Table of change in volume per atom and density of states near the Fermi level for vanadium-doped crystals that contain nitrogen

We calculated the change in volume per atom and density of states near the Fermi level of 13 vanadium-doped crystals that contain nitrogen with r2SCAN, using the unnamed plane-wave code. The table collects the results.

| crystal | crystal structure | defect | change in volume (%) | DOS within 0.4 eV of the Fermi level (states/eV per atom) |
|---|---|---|---|---|
| Ta5NbN6 | Pm | V-doped, cell of 24 atoms | -1.178 | 0.129 |
| Sc4InN3 | P6_3/mmc | V-doped, cell of 48 atoms | -1.299 | 0.274 |
| HfTi3C2N2 | Pm | V-doped, cell of 32 atoms | -0.675 | 0.317 |
| TiTaCN | R3m | V-doped, cell of 52 atoms | -0.253 | 0.322 |
| TiNb2N3 | Cmcm | V-doped, cell of 24 atoms | -0.712 | 0.348 |
| Hf2Ti3CN4 | R-3m | V-doped, cell of 40 atoms | -0.421 | 0.365 |
| WMo3N4 | Cm | V-doped, cell of 32 atoms | -0.877 | 0.385 |
| Zr2Ti3N5 | R-3m | V-doped, cell of 40 atoms | -0.423 | 0.387 |
| TiMoN2 | C2/m | V-doped, cell of 32 atoms | -0.818 | 0.390 |
| ZrHfTi2N4 | C2/m | V-doped, cell of 32 atoms | -0.433 | 0.402 |
| Ti2NbN3 | I4/mmm | V-doped, cell of 30 atoms | -1.442 | 0.437 |
| WMoN2 | P-3m1 | V-doped, cell of 36 atoms | -0.722 | 0.452 |
| W2MoN3 | Cm | V-doped, cell of 36 atoms | -0.830 | 0.509 |

- The change in volume per atom ranges from -1.442 % for V-doped Ti2NbN3 up to -0.253 % for V-doped TiTaCN.
- Sorting by density of states near the Fermi level does not bring the change in volume per atom into any clear order.
- Of the crystals here, 3 contain niobium. The change in volume per atom averages -1.111 % among them and -0.675 % among the rest.